For 15 crystals that contain sulfur we computed the band gaps with PBEsol+D3 in GPAW 26.7.0, and the results are collected in the table. The crystal structures were relaxed beforehand with PBE+D3(BJ), a different method from the one used for these values. The mean atomic mass is not a calculated property here. It is taken straight from the composition given by the formula.

```
crystal        structure  band gap (eV)  mean atomic mass (u)
SiS2              P2_1/c           2.79                    31
Ga3SeS2             C2/m           1.12                    59
GaInS2               R3m           0.84                    62
Ga8Se5S3            P3m1           0.79                    66
GaIn3S4             P3m1           0.67                    68
SnSeS             P6_3mc           0.46                    77
Sb8Se5S7              Pm           0.81                    80
Sn3Se4S2              Cm           0.50                    82
Sb4Se3S3          Pmc2_1           0.79                    82
GaTlS2             P-6m2           0.22                    85
In8Se5S3            P3m1           0.27                    88
Bi2Sb2Se3S3          R3m           0.26                    99
Bi2S2O            P4/nmm           0.79                   100
Bi2Sb2TeSe3S2         Pm           0.18                   109
Bi4Sb4Te5Se6S         Pm           0.31                   123
```

- There is a tendency in the table: a larger band gap mostly comes with a lower mean atomic mass.
- Compare Bi2S2O with SnSeS. Although Bi2S2O has a larger band gap (0.79 eV versus 0.46 eV), its mean atomic mass is higher (100 u versus 77 u).
- We see the same kind of deviation for Bi4Sb4Te5Se6S relative to GaTlS2. Its band gap is larger (0.31 eV, compared with 0.22 eV for GaTlS2), and still its mean atomic mass is higher, at 123 u as opposed to 85 u.
- SiS2 has the largest band gap in the table, at 2.79 eV, and Bi2Sb2TeSe3S2 has the smallest band gap, at 0.18 eV.

With PBEsol+D3, calculated band gaps usually come out smaller than those found by measurement.